For 6 crystals of space group I4_1/amd that contain boron we list here the mean nearest-neighbour distance, density and formation energy, which were obtained from calculations with SevenNet-0, carried out in SevenNet 0.13.0. Of the quantities in the table, only the mean atomic mass is not a calculated result, being given by the formula of each crystal.

\begin{tabular}{lrrrr}
\hline
crystal & mean nearest-neighbour distance (Å) & density (g/cm³) & mean atomic mass (u) & formation energy (eV/atom) \\
\hline
NbBO4 & 1.580 & 5.033 & 28.0 & -2.52 \\
BSbO4 & 1.589 & 5.776 & 32.8 & -1.73 \\
CrB & 1.970 & 6.226 & 31.4 & -0.62 \\
TaBO4 & 1.577 & 7.793 & 42.6 & -2.71 \\
MoB & 2.096 & 8.451 & 53.4 & -0.60 \\
WB & 2.109 & 15.309 & 97.3 & -0.47 \\
\hline
\end{tabular}

Among these crystals the formation energy is highest for WB, at -0.47 eV/atom, and lowest for TaBO4, at -2.71 eV/atom. Here the formation energy and the mean nearest-neighbour distance place the crystals in precisely the same sequence.